Using r2SCAN in VASP, we computed the effective hole mass and effective electron mass of 9 crystals of space group C2/m. The table summarizes what came out. Before these calculations, all structures had been relaxed with PBEsol.

```json
[
  {"crystal": "CuCrO2", "hole mass (mₑ)": 1.51, "electron mass (mₑ)": 0.871},
  {"crystal": "Hf3SiO8", "hole mass (mₑ)": 2.32, "electron mass (mₑ)": 0.716},
  {"crystal": "CaCd2C3N6", "hole mass (mₑ)": 1.35, "electron mass (mₑ)": 0.670},
  {"crystal": "Li3AlGa2O6", "hole mass (mₑ)": 1.66, "electron mass (mₑ)": 0.467},
  {"crystal": "Si3GeO8", "hole mass (mₑ)": 1.28, "electron mass (mₑ)": 0.446},
  {"crystal": "Mg2As2O7", "hole mass (mₑ)": 1.42, "electron mass (mₑ)": 0.418},
  {"crystal": "YAlN2", "hole mass (mₑ)": 0.42, "electron mass (mₑ)": 0.361},
  {"crystal": "YSc2GaN4", "hole mass (mₑ)": 0.33, "electron mass (mₑ)": 0.304},
  {"crystal": "Si5Sn", "hole mass (mₑ)": 0.19, "electron mass (mₑ)": 0.270}
]
```

The table shows a positive tendency between effective hole mass and effective electron mass. A larger effective hole mass mostly comes with a larger effective electron mass. A counterexample: Hf3SiO8 (effective hole mass 2.32 mₑ, effective electron mass 0.716 mₑ) and CuCrO2 (effective hole mass 1.51 mₑ, effective electron mass 0.871 mₑ). The effective hole mass of Hf3SiO8 is larger, yet its effective electron mass is smaller. Splitting the table by whether the crystals contain oxygen gives a mean effective electron mass of 0.584 mₑ for those 5 crystals and 0.401 mₑ for the rest.